Listed below are 12 phosphorus-doped crystals. For each, the substitution energy and density of states near the Fermi level were obtained by calculation with PBE+D3(BJ) in VASP.

| crystal | crystal structure | defect | substitution energy (eV) | DOS within 0.4 eV of the Fermi level (states/eV per atom) |
|---|---|---|---|---|
| Pt2Se3S | P3m1 | P-doped, cell of 24 atoms | 0.259 | 0.226 |
| ReMoS4 | C2/m | P-doped, cell of 24 atoms | 0.356 | 0.364 |
| HfTe2 | CdI2 type | P-doped, cell of 27 atoms | 0.514 | 0.264 |
| HfTiTe2Se2 | P3m1 | P-doped, cell of 24 atoms | 0.908 | 0.326 |
| TaMoSe3S | P3m1 | P-doped, cell of 24 atoms | 1.177 | 0.464 |
| VSeS | P6_3mc | P-doped, cell of 24 atoms | 1.417 | 0.645 |
| TaSnSe2S2 | Pm | P-doped, cell of 24 atoms | 1.560 | 0.302 |
| TaWSe2S2 | P-6m2 | P-doped, cell of 24 atoms | 1.590 | 0.450 |
| Hf3Ta2Se4S6 | P3m1 | P-doped, cell of 45 atoms | 1.871 | 0.339 |
| Ta2PdS6 | C2/m | P-doped, cell of 27 atoms | 1.882 | 0.224 |
| Nb2W2Se3S5 | P3m1 | P-doped, cell of 36 atoms | 1.945 | 0.377 |
| TiS2 | CdI2 type | P-doped, cell of 27 atoms | 1.993 | 0.244 |

No systematic dependence of the density of states near the Fermi level on the substitution energy can be discerned among the crystals listed. The mean density of states near the Fermi level is 0.391 states/eV per atom over the 8 crystals that contain selenium and 0.274 states/eV per atom over the remaining ones. The highest density of states near the Fermi level in the table belongs to P-doped VSeS, with 0.645 states/eV per atom, and the lowest to P-doped Ta2PdS6, with 0.224 states/eV per atom. The defects are neutral, and their energies refer to atoms exchanged with the pure elements.